### Table of bulk modulus and volume per atom for crystals of space group Pmma

The table lists the bulk modulus and volume per atom of 9 crystals of space group Pmma, calculated with PBEsol in the unnamed code.

| crystal | bulk modulus (GPa) | volume per atom (Å³) |
|---|---|---|
| Sr6GeSnO2 | 50 | 25.680 |
| SiGe | 81 | 21.290 |
| In3Ru2Pb | 107 | 21.353 |
| TiCu | 141 | 13.666 |
| ZrTaV4 | 175 | 15.256 |
| SrCaGe2O6 | 186 | 10.722 |
| VWB4 | 320 | 8.211 |
| TaNbN2 | 353 | 10.435 |
| TaMoN2 | 367 | 10.149 |

In the table, VWB4 has the smallest volume per atom, 8.211 Å³, and Sr6GeSnO2 the largest, 25.680 Å³. Volume per atom and bulk modulus mostly move in opposite directions in this set. Compare In3Ru2Pb and SiGe: volume per atom 21.353 Å³ and 21.290 Å³, bulk modulus 107 GPa and 81 GPa. Despite the larger volume per atom, In3Ru2Pb has the higher bulk modulus. Splitting the table into the 3 crystals that contain germanium and the rest gives mean volumes per atom of 19.231 Å³ and 13.178 Å³.